# Computed ionisation energy and electron affinity of films with (110) faces that contain silicon

Calculated ionisation energy and electron affinity for 7 films with (110) faces that contain silicon are given in the table. The calculations used WC as implemented in SIESTA. These values refer to structures relaxed beforehand with PBE.

```json
[
  {"crystal": "Y2Si2SO6(110)", "crystal structure": "–", "film": "11 Å, S at the surface", "ionisation energy (eV)": 6.5, "electron affinity (eV)": 2.318},
  {"crystal": "Y2Si2SeO6(110)", "crystal structure": "–", "film": "11 Å, Se at the surface", "ionisation energy (eV)": 6.4, "electron affinity (eV)": 2.518},
  {"crystal": "Y2Si2O7(110)", "crystal structure": "–", "film": "11 Å, O at the surface", "ionisation energy (eV)": 6.2, "electron affinity (eV)": 1.878},
  {"crystal": "SiSe2(110)", "crystal structure": "I-42d", "film": "8.5 Å", "ionisation energy (eV)": 6.1, "electron affinity (eV)": 4.224},
  {"crystal": "SiGeSn2(110)", "crystal structure": "Imm2", "film": "4.1 Å, H-capped", "ionisation energy (eV)": 5.6, "electron affinity (eV)": 3.237},
  {"crystal": "VNiSi(110)", "crystal structure": "half-Heusler", "film": "7.8 Å", "ionisation energy (eV)": 4.6, "electron affinity (eV)": 4.627},
  {"crystal": "SiGe(110)", "crystal structure": "zinc blende", "film": "21.8 Å, H-capped", "ionisation energy (eV)": 4.4, "electron affinity (eV)": 3.601}
]
```

SiGe(110) shows the lowest ionisation energy (4.4 eV), and Y2Si2SO6(110) the highest (6.5 eV). The electron affinity and the ionisation energy broadly move in opposite directions. Crystals with a larger electron affinity mostly have a lower ionisation energy.

This does not hold for Y2Si2SO6(110) and Y2Si2O7(110). Although the electron affinity of Y2Si2SO6(110) is larger (2.318 eV compared with 1.878 eV), its ionisation energy is higher (6.5 eV compared with 6.2 eV). Of the crystals listed, 3 contain oxygen. Their mean ionisation energy is 6.4 eV, while the others have a mean of 5.2 eV.